Listed here are 12 crystals with the rock-salt structure together with their density and mean nearest-neighbour distance. The values were computed with CHGNet 0.3.0 in the chgnet package. Mean atomic masses follow from the formulas alone and are not part of the computed results.

```
crystal  density (g/cm³)  mean nearest-neighbour distance (Å)  mean atomic mass (u)
AgI                6.623                               3.0875                 117.4
SrS                3.558                               3.0340                  59.8
AsTe               6.457                               2.9640                 101.3
SnAs               6.471                               2.9179                  96.8
TbSe               8.075                               2.9028                 119.0
ErAs               8.360                               2.8865                 121.1
GeS                4.363                               2.7110                  52.3
AlAs               4.566                               2.6462                  51.0
LiCl               2.067                               2.5728                  21.2
HfN               13.733                               2.2662                  96.2
VC                 5.795                               2.0815                  31.5
BN                 3.695                               1.7734                  12.4
```

- The largest mean nearest-neighbour distance in the table is that of AgI, at 3.0875 Å, and the smallest is that of BN, at 1.7734 Å.
- The data show that a higher mean atomic mass is usually found alongside a larger mean nearest-neighbour distance.
- One departure from this concerns SrS and ErAs. Although the mean nearest-neighbour distance of SrS is larger, at 3.0340 Å against 2.8865 Å, its mean atomic mass is lower, at 59.8 u against 121.1 u.